Overview of mean nearest-neighbour distance and band gap in films with (110) faces that contain oxygen

Below are the mean nearest-neighbour distance and band gap of 16 films with (110) faces that contain oxygen. Every value was computed with PBE using the unnamed plane-wave code.

```
crystal            crystal structure                    film  mean nearest-neighbour distance (Å)  band gap (eV)
SrZn2CdO4(110)                     –  9 Å, Sr at the surface                                2.175            0.0
MnZn2CdO4(110)                     –  9 Å, Mn at the surface                                2.152            0.0
SiGeO4(110)                   C222_1                   5.1 Å                                1.668            4.2
LuVO4(110)                  I4_1/amd                   5.0 Å                                1.800            3.0
V2Cd2O7(110)                    C2/m                  11.1 Å                                1.815            2.6
IrO2(110)                     rutile                   6.4 Å                                1.971            0.0
HfO2(110)                   P4_2/mnm                  10.4 Å                                2.031            2.7
GeO2(110)                     rutile                   9.5 Å                                1.871            1.2
HfSiO4(110)                 I4_1/amd                   9.4 Å                                1.727            4.4
Na5La3Lu2O10(110)                  –  8 Å, Lu at the surface                                2.233            2.0
HfSnO4(110)                 I4_1/amd                   9.6 Å                                2.000            1.9
Hf3V3S4O8(110)                     –   7 Å, S at the surface                                2.004            0.0
NaLaO2(110)                 I4_1/amd                  10.2 Å                                2.301            1.9
Y2Si2O7(110)                    C2/m                  16.3 Å                                1.750            4.3
SrEuO2(110)                   P4/mmm                  10.3 Å                                2.466            0.0
ZnCdO2(110)                   P4/mmm                   9.2 Å                                2.191            0.0
```

The 3 crystals that contain silicon have a mean band gap of 4.3 eV, compared with 1.2 eV for the rest. Broadly speaking, crystals whose band gap is larger mostly have a smaller mean nearest-neighbour distance. Comparing Na5La3Lu2O10(110) and IrO2(110) shows an exception. The band gap is larger for Na5La3Lu2O10(110) (2.0 eV) than for IrO2(110) (0.0 eV). The mean nearest-neighbour distance, however, is larger for Na5La3Lu2O10(110) (2.233 Å) than for IrO2(110) (1.971 Å). Another counter-example: although NaLaO2(110) has a larger band gap than Hf3V3S4O8(110) (1.9 eV and 0.0 eV respectively), its mean nearest-neighbour distance is larger, at 2.301 Å compared with 2.004 Å.